## On the formation energy, volume per atom, effective hole mass and minimum direct gap of crystals that contain mercury

For 16 crystals that contain mercury, the formation energy, volume per atom, effective hole mass and minimum direct gap were calculated with r2SCAN in the unnamed plane-wave code, and the results are collected in the following table.

```
crystal,formation energy (eV/atom),volume per atom (Å³),hole mass (mₑ),minimum direct gap (eV)
Mg2Cd2HgTe5 (R3m),-0.686,34.71,0.2,0.91
Cd4HgTe4Se (R3m),-0.519,33.97,0.1,0.39
MgCd2HgSe4 (I-42m),-0.806,28.33,0.3,1.12
Cd2HgSe2S (I-4m2),-0.605,27.87,0.2,0.50
Zn2HgTe3 (P1),-0.302,27.80,0.3,0.64
ZnCdHgSe3 (Imm2),-0.604,26.89,0.1,0.53
AlGaHgSe4 (I-4),-0.716,26.15,0.4,1.79
Mg2Zn2HgSe5 (I-4m2),-0.961,25.41,0.4,1.41
MgHg4S5 (I-4m2),-0.511,25.32,0.2,0.38
Zn3Hg2Se5 (Imm2),-0.598,25.20,0.2,0.60
AgHgAsS3 (Cc),-0.215,22.67,1.0,1.57
Zn3Hg2SeS4 (R3m),-0.628,22.66,0.3,0.69
ZnHgS2 (P3m1),-0.573,22.61,0.3,0.65
Zn2HgSe3 (P1),-0.502,22.54,0.5,0.90
Zn5HgSe2S4 (Cm),-0.806,21.55,0.4,1.37
Zn2HgS3 (P1),-0.579,19.64,0.6,1.43
```

Among the crystals listed, AlGaHgSe4 has the largest minimum direct gap, at 1.79 eV, whereas the smallest minimum direct gap, 0.38 eV, belongs to MgHg4S5. A tendency is seen for the minimum direct gap to increase with the effective hole mass: crystals with a larger effective hole mass mostly show a larger minimum direct gap. An exception is provided by Zn2HgTe3 and Mg2Cd2HgTe5. The effective hole mass is larger for Zn2HgTe3, at 0.3 mₑ compared with 0.2 mₑ, yet the minimum direct gap of Zn2HgTe3 is smaller, at 0.64 eV compared with 0.91 eV. In the series Zn2HgS3 1.43 eV, Zn2HgSe3 0.90 eV, Zn2HgTe3 0.64 eV, in which a single element is replaced by the next one down its group, the minimum direct gap falls at each step.